## Sheets that contain gallium: electron affinity, ionisation energy and band gap

Included here are 6 sheets that contain gallium, each with its electron affinity, ionisation energy and band gap. The calculations were carried out in GPAW 26.7.0 at the r2SCAN level. Structures were taken as relaxed with PBE+D3(BJ) prior to the calculations reported here.

```
crystal                           form  electron affinity (eV)  ionisation energy (eV)  band gap (eV)
AlGaCl6                       2 layers                   3.911                     8.2          4.326
Ga2SeS                        2 layers                   3.685                     5.9          2.180
GaSe                          4 layers                   3.900                     5.5          1.600
GaS                           4 layers                   3.940                     6.0          2.017
GaCuBr4                       3 layers                   4.910                     5.3          0.427
GaTe     turned 180°, Te over a hollow                   3.870                     5.0          1.160
```

On the whole, ionisation energy and band gap rise together: where the ionisation energy is higher, the band gap tends to be larger as well. GaS and Ga2SeS go against this tendency. The ionisation energy of GaS is higher (6.0 eV compared with 5.9 eV), but its band gap, at 2.017 eV, is smaller than the 2.180 eV of Ga2SeS. Of the crystals listed, GaCuBr4 has the smallest band gap (0.427 eV) and AlGaCl6 the largest (4.326 eV).